The table below lists the volume per atom, density and formation energy of 16 crystals that contain tantalum, as calculated with MACE-MPA-0 in MACE 0.3.16. The mean atomic mass was determined from the chemical formula and not from the calculations.

| crystal | structure | volume per atom (Å³) | mean atomic mass (u) | density (g/cm³) | formation energy (eV/atom) |
|---|---|---|---|---|---|
| TaAlO4 | P2/c | 10.35 | 45 | 7.269 | -3.088 |
| Ta2NbN3 | P3 | 11.27 | 83 | 12.202 | -1.017 |
| HfTa3Nb2N6 | P3m1 | 11.10 | 83 | 12.357 | -1.091 |
| TaNi3 | Pmmn | 12.36 | 89 | 11.987 | -0.359 |
| TaNb3Se8 | Cmmm | 23.75 | 91 | 6.360 | -0.631 |
| Ti3Ta3C4 | P3m1 | 12.83 | 73 | 9.504 | -0.596 |
| Ta2Nb3N5 | Cm | 10.92 | 71 | 10.805 | -1.091 |
| TaMn2 | P6_3/mmc | 13.04 | 97 | 12.341 | -0.289 |
| TaC | NiAs type | 11.62 | 96 | 13.783 | -0.351 |
| TiTa2NbN4 | P2/m | 10.56 | 70 | 10.984 | -1.167 |
| TiTa3C4 | Cmmm | 10.91 | 80 | 12.149 | -0.747 |
| LiTaO3 | C2/m | 12.54 | 47 | 6.248 | -2.818 |
| TaAl3O7 | C222_1 | 10.40 | 34 | 5.429 | -2.742 |
| Ta4Nb2N3 | Cm | 13.64 | 106 | 12.869 | -0.898 |
| TaNb4P5 | C2/m | 16.14 | 71 | 7.277 | -0.608 |
| TaNb2P3 | Immm | 15.12 | 77 | 8.413 | -0.554 |

Of the crystals in the table, TaMn2 had the highest formation energy, at -0.289 eV/atom, and TaAlO4 the lowest, at -3.088 eV/atom. A higher formation energy was usually found in the crystals whose mean atomic mass was higher. Compared with TaNb4P5, HfTa3Nb2N6 had a higher mean atomic mass, 83 u against 71 u, and yet a lower formation energy, -1.091 eV/atom against -0.608 eV/atom, contrary to the tendency. The 3 crystals that contain oxygen had a mean formation energy of -2.883 eV/atom, compared with -0.723 eV/atom for the others.